In the table that follows, 6 crystals of space group P-4m2 that contain lead are listed together with their band gap and volume per atom. These values were not measured but calculated, with r2SCAN in the unnamed plane-wave code. The mean atomic mass listed in the table followed from the formula alone, not from the calculations.

| crystal | band gap (eV) | volume per atom (Å³) | mean atomic mass (u) |
|---|---|---|---|
| Au8Ge3Pb | 0.0 | 20.5 | 166.7 |
| Gd2MnCoPb2 | 0.0 | 24.0 | 140.5 |
| Ca2MgGe2Pb | 0.0 | 27.9 | 76.2 |
| MgZn2PbTe4 | 1.1 | 34.0 | 109.1 |
| ZnPbTe2 | 0.5 | 37.1 | 131.9 |
| HgPbTe2 | 0.2 | 41.6 | 165.7 |

Averaged over the 3 crystals that contain tellurium, the band gap came to 0.6 eV, against 0.0 eV for the remaining crystals. In most cases, a crystal with a larger band gap than another also had a larger volume per atom. An exception was found in MgZn2PbTe4 and HgPbTe2. Although the band gap was larger for MgZn2PbTe4 (1.1 eV) than for HgPbTe2 (0.2 eV), the volume per atom of MgZn2PbTe4 was smaller: 34.0 Å³ against 41.6 Å³.